This table records the Young's modulus and band gap obtained for 19 crystals of space group R-3m. All values were calculated with PBE in the unnamed code.

| crystal | Young's modulus (GPa) | band gap (eV) |
|---|---|---|
| RbKSn2O3 | 45 | 1.281 |
| InFe2Co4Sb | 152 | 0.000 |
| ScNbC2 | 396 | 0.000 |
| Li2MgZnAg4 | 49 | 0.000 |
| SnC | 103 | 0.000 |
| SiGe | 132 | 0.385 |
| CdPbTe2 | 46 | 0.000 |
| MgZnO2 | 193 | 2.423 |
| TaW6Mo | 363 | 0.000 |
| SiC | 376 | 0.431 |
| Cd2SeS | 78 | 0.000 |
| In2CN | 183 | 0.000 |
| In4SiGe3O14 | 211 | 1.150 |
| LiAg3O2 | 19 | 0.893 |
| CoO | 193 | 0.000 |
| AgHF2 | 14 | 1.700 |
| Al4CuIr | 116 | 0.000 |
| GeC | 299 | 0.524 |
| Ga6As | 67 | 0.000 |

Comparing band gap with Young's modulus for these crystals gave no clear tendency in either direction. Of the entries, 3 contain silver. Their mean Young's modulus was 27 GPa, compared with 185 GPa for the others.